Computed band gap and minimum optical phonon frequency for a set of crystals of space group P-43m

The table below lists the band gap and minimum optical phonon frequency of 11 crystals of space group P-43m, all calculated with PBEsol in VASP 6.6.1.

| crystal | band gap (eV) | min. optical phonon at Γ (cm⁻¹) |
|---|---|---|
| Mg4ZrN4 | 2.5 | 213 |
| LuSc3N4 | 2.2 | 166 |
| Na2Cd3Te4 | 0.9 | 38 |
| Y3AlN4 | 0.7 | 147 |
| Ca4GeBr4 | 0.4 | 46 |
| Rb4MoS4 | 0.2 | 33 |
| TiSi3Ge4 | 0.2 | 65 |
| Si3Ge4Sn | 0.2 | 68 |
| Zn4GeBr4 | 0.0 | −132 |
| Ga4Sb3P | 0.0 | 56 |
| TiInF4 | 0.0 | −149 |

The band gap and the minimum optical phonon frequency broadly rise together. Where the band gap is larger, the minimum optical phonon frequency is usually higher too. A counterexample is provided by Na2Cd3Te4, whose band gap of 0.9 eV is larger than the 0.2 eV of Si3Ge4Sn, while its minimum optical phonon frequency of 38 cm⁻¹ is lower than that of Si3Ge4Sn, which is 68 cm⁻¹. The 3 crystals that contain nitrogen have a mean band gap of 1.8 eV, while the mean for the remaining crystals is 0.2 eV. An imaginary phonon frequency is shown in the table as a negative value. Any such value means that this form of the structure is not stable.